## Crystals of three elements, calculated formation energy and volume per atom

The table lists the formation energy and volume per atom of 11 crystals of three elements, calculated with LDA in Quantum ESPRESSO.

| crystal | structure | formation energy (eV/atom) | volume per atom (Å³) |
|---|---|---|---|
| Si2GeO6 | C222 | -2.703 | 14.188 |
| Co2IBr3 | P-6m2 | -0.219 | 23.214 |
| MnCoNi2 | Pmmm | 0.057 | 10.127 |
| Si2GeN4 | P2_1/m | -1.110 | 10.862 |
| IrWO4 | Cmmm | -1.726 | 10.723 |
| AgInTe2 | I-42d | -0.190 | 32.035 |
| GaInNi4 | P-6m2 | -0.175 | 12.015 |
| TiClF | P6_3/mmc | -2.131 | 18.248 |
| ZrHf2C3 | I4/mmm | -0.994 | 12.167 |
| Nb3V3As2 | R32 | -0.412 | 14.353 |
| Ba3W2O9 | R-3c | -3.009 | 14.054 |

Formation energy does not follow volume per atom in any clear way across these crystals.

Since LDA usually gives slightly smaller volumes than measured, its densities come out slightly high.